Band gaps across crystals that contain oxygen

This page collects 6 crystals that contain oxygen together with their band gaps, which we calculated with PBEsol using GPAW. The geometries were taken from an earlier relaxation with PBE. The mean atomic mass in the table was not calculated but simply worked out from each formula. With PBEsol, calculated band gaps tend to come out smaller than the measured values.

```
crystal    structure  band gap (eV)  mean atomic mass (u)
TaBi2SbO8       Immm           0.22                 70.72
TaSbO4          Cmmm           0.93                 61.12
ZrHf2SnO8       Cmmm           2.61                 57.91
LaAgSeO         P3m1           0.00                 85.44
TiIrRu2O8       P2/m           0.00                 47.52
WMoO6           Cmcm           0.00                 46.97
```

No clear trend links the mean atomic mass to the band gap in the data shown here.